Volume per atom and formation energy for a set of crystals that contain calcium

This table holds calculated volume per atom and formation energy for 15 crystals that contain calcium. The calculations were done in UPET 0.3.1 at the PET-OMAD-S level.

```
crystal      structure  volume per atom (Å³)  formation energy (eV/atom)
CaS          rock salt                  22.3                     -2.2247
CaAuBi    half-Heusler                  26.7                     -0.7399
CaLi3       Cu3Au type                  26.2                      0.0526
BaCaSb4             Pm                  30.8                     -0.6979
Ca2HgH6         I4/mmm                  10.8                     -0.2561
CaMg2           I4/mmm                  27.5                     -0.0552
CaZrIr4           Pmma                  17.0                     -0.5497
CaHfPN             R3m                  16.1                     -1.3890
CaZn5           P6/mmm                  16.7                     -0.2479
CaCl2             Pbcn                  27.0                     -2.4490
Ca2In             Pnma                  30.7                     -0.4018
CaCu2Si2        I4/mmm                  15.7                     -0.4584
CaAs3             C2/m                  22.2                     -0.5823
Ca4CCl4         I4/mmm                  21.1                     -1.5699
NaCaI3            Pnma                  38.0                     -1.5811
```

The volume per atom ranges from 10.8 Å³ for Ca2HgH6 to 38.0 Å³ for NaCaI3. For this set of crystals, the volume per atom and the formation energy appear to vary independently of each other. Two crystals of nearly equal volume per atom, CaMg2 at 27.5 Å³ and CaCl2 at 27.0 Å³, have a clearly different formation energy, namely -0.0552 eV/atom and -2.4490 eV/atom.